### Crystals of space group I-42d that contain fluorine compared by volume per atom, lattice parameter c and band gap on the k-point mesh

We calculated the volume per atom, lattice parameter c and band gap on the k-point mesh for 9 crystals of space group I-42d that contain fluorine with PBE+U in VASP, and the results are listed below. A gap below 0.1 eV counts as zero.

```
crystal   volume per atom (Å³)  c (Å)  gap on the k-point mesh (eV)
V2CdF12                   17.0  15.98                           3.2
MnIr2F12                  16.4  16.30                           0.0
FeSb2F12                  16.7  16.16                           2.6
MnAs2F12                  15.3  15.64                           3.9
MgV2F12                   15.1  15.85                           3.1
FeAs2F12                  14.9  15.45                           3.0
NiP2F12                   12.9  15.13                           4.4
MnBi2F12                  18.6  16.77                           1.2
NiSb2F12                  16.1  16.38                           4.3
```

- The lattice parameter c runs from 15.13 Å for NiP2F12 up to 16.77 Å for MnBi2F12.
- As a general tendency, the lattice parameter c is larger where the volume per atom is larger.
- Here is one case that does not fit: the volume per atom is 17.0 Å³ for V2CdF12 and 16.1 Å³ for NiSb2F12, while the lattice parameter c is 15.98 Å for V2CdF12 and 16.38 Å for NiSb2F12, so V2CdF12 has the smaller lattice parameter c of the two.